Calculations with PBE in Elk 10.4.9 provided the minimum direct gaps of the 6 crystals that contain magnesium collected in the following table. Structural relaxation preceded these calculations and was performed with r2SCAN. The mean atomic mass requires no calculation of the crystal, since it is fixed by the chemical formula.

| crystal | structure | minimum direct gap (eV) | mean atomic mass (u) |
|---|---|---|---|
| K2MgCl4 | I4/mmm | 5.194 | 34.90 |
| MgO | rock salt | 4.861 | 20.15 |
| MgS | rock salt | 3.755 | 28.18 |
| K2MgI4 | I4/mmm | 2.840 | 87.16 |
| MgSe | rock salt | 2.546 | 51.64 |
| Mg2TeS | P4/mmm | 1.261 | 52.07 |

A larger minimum direct gap is, for the most part, accompanied by a lower mean atomic mass. A counterexample is provided by K2MgCl4 and MgO. With a minimum direct gap of 5.194 eV, K2MgCl4 exceeds the 4.861 eV of MgO in this respect, yet its mean atomic mass is higher: 34.90 u, as opposed to 20.15 u for MgO.